# Bulk modulus and volume per atom for a set of crystals that contain germanium

Calculations with PBE in VASP have given us the bulk modulus and volume per atom of 8 crystals that contain germanium, which are set out in the table below.

| crystal | structure | bulk modulus (GPa) | volume per atom (Å³) |
|---|---|---|---|
| Co3IrSi3Ge | R3 | 209.2 | 11.987 |
| MgGeN2 | P3m1 | 127.8 | 12.311 |
| Pd6SiGe2 | P-62m | 160.8 | 15.056 |
| Zn2SiGeP4 | I-4 | 79.0 | 19.912 |
| TiGe | P6_3/mmc | 81.3 | 21.698 |
| Si3Ge5 | P-43m | 71.0 | 22.353 |
| Si3Ge | Fmm2 | 74.4 | 22.358 |
| GeSe | R3m | 35.4 | 23.659 |

There is a general tendency for the volume per atom to be smaller where the bulk modulus is higher, even if not every crystal follows it. This tendency does not hold everywhere. Pd6SiGe2 has a higher bulk modulus than MgGeN2 (160.8 GPa against 127.8 GPa), yet its volume per atom of 15.056 Å³ is larger than the 12.311 Å³ of MgGeN2. Of all the entries, GeSe shows the largest volume per atom, namely 23.659 Å³, and Co3IrSi3Ge the smallest, namely 11.987 Å³.